We calculated the band gaps of 7 crystals of space group R3m that contain oxygen with WC, using FLEUR MaX-R8.1, and collect the values below. Before these calculations, all structures were relaxed with a different method, PBEsol. No calculation was needed for the mean atomic mass, which follows from the formula.

```
crystal	band gap (eV)	mean atomic mass (u)
Sc2O3	2.941	27.58
BaMgSO	2.530	52.42
BaTi2PbO6	2.288	53.63
SrMgSO	2.244	40.00
CaMgSO	2.127	28.11
Na2Li2SeO	1.628	25.81
InGaZnO4	1.164	44.85
```

No crystal in the table exceeds the band gap of Sc2O3, and none falls below that of InGaZnO4. The mean atomic mass and the band gap show no clear relation in this table. The series CaMgSO 2.127 eV, SrMgSO 2.244 eV, BaMgSO 2.530 eV replaces one element by the next heavier one in its group. The band gap grows each time. It remains open from these calculations whether all of the crystals can be made, since some exist only on paper.